## Calculated band gap, mean nearest-neighbour distance and density of crystals of space group R-3m that contain nitrogen

The table below gives calculated values of the band gap, mean nearest-neighbour distance and density for 14 crystals of space group R-3m that contain nitrogen. All calculations used LDA as implemented in GPAW 26.7.0.

| crystal | band gap (eV) | mean nearest-neighbour distance (Å) | density (g/cm³) |
|---|---|---|---|
| CaCN2 | 3.4 | 1.5220 | 2.426 |
| GaAlN2 | 2.3 | 2.0438 | 5.926 |
| NaSbN2 | 2.0 | 2.2191 | 5.949 |
| Sr2IN | 1.8 | 2.7991 | 5.202 |
| Sr2NCl | 1.7 | 2.6882 | 4.321 |
| Ge5SnN8 | 1.5 | 1.9323 | 6.848 |
| NaTaN2 | 1.2 | 2.1763 | 8.431 |
| ZnSnN2 | 0.7 | 2.1962 | 8.193 |
| GaInN2 | 0.5 | 2.1740 | 8.243 |
| SrHfN2 | 0.1 | 2.3160 | 8.934 |
| W2N | 0.0 | 2.1342 | 18.126 |
| Mo2N | 0.0 | 2.1103 | 9.925 |
| ZrTiN2 | 0.0 | 2.1538 | 6.735 |
| Ca2N | 0.0 | 2.3781 | 2.334 |

Sr2IN shows the largest mean nearest-neighbour distance in the set, 2.7991 Å, and CaCN2 the smallest, 1.5220 Å. The density and the mean nearest-neighbour distance do not appear to be related in any systematic way here.